The values below are calculated, not measured. They give the elastic constant C44, elastic constant C33, elastic constant C13 and maximum zone-centre phonon frequency without LO shift of 16 crystals that contain cadmium, from PBE runs in VASP.

```
crystal	C44 (GPa)	C33 (GPa)	C13 (GPa)	max. phonon at Γ, no LO shift (cm⁻¹)
In2Cd2O5 (P6_3/mmc)	23.2	179	79.9	550.7
MnCdS2 (P-3m1)	12.3	142	51.5	258.5
BeCdSi2P4 (I-4)	65.8	133	59.9	510.1
Zn5CdSe2S4 (P3m1)	23.0	119	37.1	323.8
Zn2CdHgS4 (P3m1)	18.7	113	39.6	319.4
MgZn2Cd2S5 (R3m)	18.6	109	38.8	372.9
Zn2Cd2SeS3 (P3m1)	18.6	106	37.2	311.2
ZnCdHgS3 (P3m1)	17.4	102	38.3	305.9
Mg4CdS5 (R3m)	16.7	94	36.1	394.9
CaZnCdS3 (P3m1)	0.6	92	34.6	327.8
Cd3Br4F2 (I4/mmm)	3.5	88	10.5	449.4
Cd4HgS5 (R3m)	14.6	87	36.2	279.9
CdPb3S4 (R-3m)	27.0	85	42.8	234.4
Mg2BeCd2Te5 (R3m)	12.3	71	25.3	448.1
ZnCd3Te4 (P3m1)	12.5	70	23.1	173.3
Mg2Cd2TeSe3 (P3m1)	12.6	69	28.7	298.6
```

The elastic constant C33 ranges from 69 GPa for Mg2Cd2TeSe3 to 179 GPa for In2Cd2O5. The elastic constant C33 and the elastic constant C13 tend to rise together. A higher elastic constant C33 usually comes with a higher elastic constant C13.

Among the departures from this tendency is Zn5CdSe2S4. Its elastic constant C33 of 119 GPa exceeds the 85 GPa of CdPb3S4, whereas its elastic constant C13 (37.1 GPa) is lower than the 42.8 GPa found for CdPb3S4. The mean elastic constant C33 is 70 GPa for the 3 crystals that contain tellurium, and 111 GPa for the rest.